**Calculated elastic constant C33 and transverse speed of sound of crystals that contain palladium**

For 14 crystals that contain palladium we computed the elastic constant C33 and transverse speed of sound at the PET-OMat-S level in UPET. The results are given in the following table.

```
crystal	C33 (GPa)	transverse speed of sound (km/s)
MnFeNi9Pd (P4mm)	252.4	3.1
Co3PdSi3Ge (R3)	297.2	3.1
HfPdRuSi2 (I-4m2)	327.2	3.0
Ta2PdO6 (P4_2/mnm)	316.1	2.9
Co2AgPd (P-6m2)	235.8	2.4
Co3Pd2Pt2 (I4/mmm)	237.0	2.3
NiPd (WC type)	286.3	2.3
Fe3Pd2 (I4/mmm)	185.2	2.2
Cu4Pd (I4/m)	180.5	2.2
NiPd5 (P-3m1)	266.1	2.0
LaMg2Pd9 (R-3m)	199.0	1.8
Hf2Pd (I4/mmm)	146.2	1.8
PdRuSi4 (R-3m)	179.6	1.8
EuPd2Ge2 (P4/nmm)	127.0	1.7
```

On the whole, the transverse speed of sound goes up with the elastic constant C33: where the elastic constant C33 is higher, the transverse speed of sound is mostly higher too. The trend does not hold for NiPd5 and Co2AgPd. The elastic constant C33 is 266.1 GPa for NiPd5 and 235.8 GPa for Co2AgPd, while the transverse speed of sound is 2.0 km/s for NiPd5, which is lower than the 2.4 km/s of Co2AgPd.